For 11 nitrogen vacancies, the table gives outward shift of the neighbours, defect formation energy, maximum shift of a host atom and maximum gap near the Fermi level as calculated with PBEsol in Quantum ESPRESSO.

```
crystal     crystal structure                                               defect  mean outward shift of neighbours (Å)  defect formation energy (eV)  max. shift of a host atom (Å)  max. gap near the Fermi level (eV)
AlGaIn6N8                P3m1            N vacancy (site 3 of 4), cell of 31 atoms                                 -0.04                          1.78                          0.145                               1.014
Sc5InN6                  P2/m            N vacancy (site 1 of 4), cell of 23 atoms                                  0.04                          2.38                          0.153                               0.328
SiGe5N8                 F-43m           N vacancy (next to 4 Ge), cell of 27 atoms                                 -0.01                          2.40                          0.161                               0.866
Ge2SiN4                    Pm            N vacancy (site 8 of 8), cell of 27 atoms                                 -0.12                          2.50                          0.171                               0.631
ZnGeN2                    R3m  N vacancy (next to 3 Ge and 1 Zn), cell of 27 atoms                                 -0.04                          2.58                          0.079                               0.564
Ge3N4                  P6_3/m            N vacancy (site 1 of 2), cell of 27 atoms                                 -0.11                          2.59                          0.108                               1.414
Zr2SN2               P6_3/mmc                          N vacancy, cell of 29 atoms                                  0.05                          3.00                          0.094                               0.452
Ga4InN5                   I-4  N vacancy (next to 3 Ga and 1 In), cell of 29 atoms                                 -0.04                          3.10                          0.304                               1.917
Al2Ga3InN6                 R3            N vacancy (site 1 of 4), cell of 23 atoms                                 -0.02                          4.17                          0.086                               2.019
YScAl4N6                   Cm            N vacancy (site 2 of 4), cell of 35 atoms                                 -0.01                          4.69                          0.104                               1.824
AlBN2                    P3m1   N vacancy (next to 1 Al and 3 B), cell of 35 atoms                                  0.09                          4.89                          0.389                               2.053
```

As a rule, where the maximum gap near the Fermi level is larger, the defect formation energy is higher too. Exceptions exist. For the N vacancy in AlGaIn6N8, the maximum gap near the Fermi level is 1.014 eV and the defect formation energy 1.78 eV, for the N vacancy in Zr2SN2 they are 0.452 eV and 3.00 eV, so the maximum gap near the Fermi level of the N vacancy in AlGaIn6N8 is larger while its defect formation energy is lower. The maximum gap near the Fermi level is largest for the N vacancy in AlBN2 and smallest for the N vacancy in Sc5InN6, at 2.053 eV and 0.328 eV. Averaged over the 4 crystals that contain aluminium, the maximum gap near the Fermi level is 1.728 eV, against 0.882 eV for the others. Defect energies are for neutral defects, with atoms exchanged with the pure elements.